Calculated values of mean nearest-neighbour distance and density for crystals that contain tellurium

Using r2SCAN+rVV10 in the unnamed plane-wave code, we calculate the mean nearest-neighbour distance and density for each of 14 crystals that contain tellurium. The table shows the values.

<table>
<tr><th>crystal</th><th>structure</th><th>mean nearest-neighbour distance (Å)</th><th>density (g/cm³)</th></tr>
<tr><td>MgCdTe2</td><td>R3m</td><td>2.7966</td><td>4.788</td></tr>
<tr><td>SrMnTeO6</td><td>P312</td><td>1.9711</td><td>5.083</td></tr>
<tr><td>Zn4TeSe2S</td><td>I-42m</td><td>2.4010</td><td>5.248</td></tr>
<tr><td>Sb2TeS2</td><td>R-3m</td><td>2.7747</td><td>5.360</td></tr>
<tr><td>CrSiTe3</td><td>R-3</td><td>2.5235</td><td>5.503</td></tr>
<tr><td>Ge2Te3</td><td>P-31m</td><td>2.6147</td><td>5.939</td></tr>
<tr><td>Ge2Sb2Te4Se</td><td>Cm</td><td>2.7691</td><td>6.000</td></tr>
<tr><td>Sc2GaInGe4Te10</td><td>P3m1</td><td>2.8737</td><td>6.023</td></tr>
<tr><td>GaInTe2</td><td>I222</td><td>2.8735</td><td>6.098</td></tr>
<tr><td>Sb2As4Te8S</td><td>C2/m</td><td>2.8446</td><td>6.106</td></tr>
<tr><td>ZrSnTe4</td><td>P-3m1</td><td>2.9253</td><td>6.239</td></tr>
<tr><td>SnTe</td><td>rock salt</td><td>3.1650</td><td>6.450</td></tr>
<tr><td>HgZnTe2</td><td>R3m</td><td>2.6839</td><td>6.911</td></tr>
<tr><td>Au2Ge2Te5</td><td>P-3m1</td><td>2.8819</td><td>8.614</td></tr>
</table>

We see density and mean nearest-neighbour distance move together in most rows: a crystal with a higher density usually has a larger mean nearest-neighbour distance. HgZnTe2 and Sc2GaInGe4Te10 go against this tendency: HgZnTe2 has the higher density (6.911 g/cm³ against 6.023 g/cm³), yet its mean nearest-neighbour distance is smaller, 2.6839 Å against 2.8737 Å. Au2Ge2Te5 has the highest density in the table, 8.614 g/cm³, and MgCdTe2 has the lowest density, 4.788 g/cm³.

Calculations of this kind do not show whether all of these crystals can be made, and some exist only on paper.